Results for point defects in crystals that contain niobium: maximum atomic spin moment and gap between filled and empty levels

Here we look at 6 point defects in crystals that contain niobium. For each one the table gives maximum atomic spin moment and gap between filled and empty levels, calculated with PBEsol using ABINIT.

| crystal | crystal structure | defect | max. spin moment of an atom (μB) | gap between filled and empty levels (eV) |
|---|---|---|---|---|
| ScNbPb2O6 | Amm2 | 16.7% N | 0.345 | 0.00 |
| NbPO5 | P4/nmm | Hf-doped, cell of 28 atoms | 0.288 | 0.00 |
| LiNbO3 | R3c | Li vacancy, cell of 39 atoms | 0.086 | 0.00 |
| Li2TaNbO6 | R3 | Ta-on-Li antisite (site 2 of 2), cell of 40 atoms | 0.465 | 0.09 |
| TaNbO5 | Pmc2_1 | N-doped, cell of 28 atoms | 0.575 | 0.69 |
| LiNbF6 | R-3 | 4.17% O | 0.666 | 0.80 |

Compare the columns for gap between filled and empty levels and maximum atomic spin moment. Where the gap between filled and empty levels is larger, the maximum atomic spin moment is mostly larger too.